Calculated band gaps of crystals that contain oxygen

This report covers 19 crystals that contain oxygen. Their band gaps were obtained from PBEsol calculations carried out in Elk 10.4.9 and are given in the following table. Before the present calculations, r2SCAN had been used to relax the crystal structures. The mean atomic mass is given by the composition and is therefore independent of the calculations reported here.

| crystal | band gap (eV) | mean atomic mass (u) |
|---|---|---|
| TlO (I4/mmm) | 0.00 | 110.19 |
| SrCuO2 (P4/mmm) | 0.00 | 45.79 |
| HgO (rock salt) | 0.00 | 108.29 |
| SnO (rock salt) | 0.00 | 67.35 |
| Cd2SO (P4/mmm) | 0.00 | 68.22 |
| La3AlO (Pm-3m) | 0.00 | 91.94 |
| La3ZrO (Pm-3m) | 0.00 | 104.79 |
| InAgO2 (R-3m) | 0.24 | 63.67 |
| SnO2 (rutile) | 0.92 | 50.24 |
| ZrSiO4 (Cmmm) | 1.32 | 30.55 |
| LiNbO2 (P6_3/mmc) | 1.64 | 32.96 |
| SrTiO3 (P4mm) | 1.84 | 36.70 |
| CaTiO3 (cubic perovskite) | 1.86 | 27.19 |
| HfTiO4 (P-4m2) | 2.38 | 48.39 |
| HfSi2GeO8 (Immm) | 2.52 | 36.27 |
| BaCaScTaO6 (F-43m) | 3.11 | 49.93 |
| CaHfO3 (cubic perovskite) | 3.64 | 53.31 |
| MgO (rock salt) | 4.76 | 20.15 |
| SiO2 (Fd-3m) | 5.53 | 20.03 |

Crystals with a higher mean atomic mass tend to have a smaller band gap, although the relation is not strict. The comparison of CaHfO3 with ZrSiO4 runs against this tendency. Although the mean atomic mass of CaHfO3 is higher, at 53.31 u compared with 30.55 u, its band gap of 3.64 eV is larger than the 1.32 eV of ZrSiO4. A further exception is found for BaCaScTaO6 and LiNbO2. The mean atomic mass of BaCaScTaO6 is higher (49.93 u against 32.96 u), yet its band gap is larger than that of LiNbO2 (3.11 eV against 1.64 eV). For the 3 entries that contain silicon, the mean band gap amounts to 3.12 eV, as against 1.27 eV for the remainder.